We calculate the Fermi velocity and density of states near the Fermi level of 15 crystals of two elements with WC in FLEUR, and the following table reports the results. Before these calculations, we relax the crystal structures with PBEsol.

| crystal | structure | mean Fermi velocity (×10⁵ m/s) | DOS within 0.2 eV of the Fermi level (states/eV per atom) |
|---|---|---|---|
| NiCu | P4/mmm | 2.92 | 0.940 |
| Al2Mo | I4/mmm | 3.06 | 0.906 |
| CoRu | CsCl type | 3.23 | 1.649 |
| RuMo | P-3m1 | 4.44 | 0.884 |
| TaNb | Cmmm | 5.44 | 1.387 |
| ReW3 | P2/m | 6.15 | 0.716 |
| ZrRu | CsCl type | 6.35 | 0.299 |
| WB | Cmcm | 6.67 | 0.396 |
| Cu3Pt | Pmmm | 6.67 | 0.357 |
| NbMo3 | P4/mmm | 7.18 | 0.518 |
| IrRu | R-3m | 7.20 | 0.888 |
| YBi | rock salt | 7.36 | 0.152 |
| TaW3 | Cmmm | 7.52 | 0.379 |
| AlAg3 | I4/mmm | 10.92 | 0.295 |
| AlAu2 | I4/mmm | 11.55 | 0.239 |

Crystals with a higher density of states near the Fermi level mostly have a lower Fermi velocity. IrRu and ZrRu depart from the trend. With a density of states near the Fermi level of 0.888 states/eV per atom, IrRu exceeds ZrRu (0.299 states/eV per atom), yet the Fermi velocity of IrRu, 7.20 ×10⁵ m/s, is higher than that of ZrRu, 6.35 ×10⁵ m/s.